This table covers band gaps for 13 crystals that contain oxygen. The numbers come from calculations. They were run in Quantum ESPRESSO with LDA. The structures came from an earlier relaxation. That relaxation used PBE. The mean atomic mass is known from the formula alone. The calculations do not produce it.

```
crystal             mean atomic mass (u)  band gap (eV)
La2VRuO6 (P4/mmm)                     53          0.000
La5YO9 (R3)                           62          3.825
Al2GaInO6 (R3)                        33          2.867
YFeO3 (R3c)                           39          0.000
TiSiO4 (Pmma)                         23          3.234
HfTiO4 (P-4m2)                        48          2.310
SiO2 (P3_221)                         20          5.460
NbRuPb2O6 (P4/mbm)                    70          0.000
ZrTiPb2O6 (Amm2)                      65          2.224
Li2TaNbO6 (Cm)                        38          2.793
Bi2SeO2 (I4/mmm)                     106          0.268
HfWO4 (P2_1)                          71          0.000
SiO2 (P2_13)                          20          5.414
```

There is an inverse trend here. Where the band gap is larger, the mean atomic mass is mostly lower. Not every pair fits. ZrTiPb2O6 has the larger band gap, 2.224 eV compared with 0.000 eV for YFeO3. Its mean atomic mass, 65 u, is higher than the 39 u of YFeO3. La5YO9 and Li2TaNbO6 likewise go against the tendency. The band gap of La5YO9 is 3.825 eV, and that of Li2TaNbO6 is 2.793 eV. The larger band gap belongs to La5YO9. Even so, La5YO9 has the higher mean atomic mass. Its value is 62 u, compared with 38 u for Li2TaNbO6.

A calculated result says nothing about synthesis. Some of these crystals have only been predicted.